**Computed volume per atom, formation energy and Young's modulus of some crystals of 5 elements**

Here we compare 6 crystals of 5 elements by their volume per atom, formation energy and Young's modulus. The values are not measured but calculated, with PET-MAD-S 1.6+D3(BJ) in UPET. The calculations leave open whether each of these crystals can be made, and some of them have so far existed only on paper.

```
crystal        structure  volume per atom (Å³)  formation energy (eV/atom)  Young's modulus (GPa)
Bi2Sb2Te2SeS3         Pm                 28.30                      −0.284                   46.0
Bi4Sb4TeSe6S5         Pm                 27.26                      −0.350                   48.4
SbAsSeSI2           P2_1                 30.11                      −0.424                   23.1
Ga2In2TeSeS2          P3                 26.70                      −0.605                   33.8
MgZnSiGeN4            P1                 10.87                      −0.935                  269.2
YAl6GaIn4N12          P1                 12.50                      −1.029                  216.1
```

On the whole, the volume per atom is larger where the formation energy is higher, though the tendency is not without exceptions. The tendency has exceptions. One is Bi2Sb2Te2SeS3, which has a higher formation energy than SbAsSeSI2 (−0.284 eV/atom against −0.424 eV/atom) but a volume per atom of 28.30 Å³, smaller than the 30.11 Å³ of SbAsSeSI2. If we separate the 3 crystals that contain antimony from the rest, we find a mean formation energy of −0.353 eV/atom for them and of −0.856 eV/atom for the others.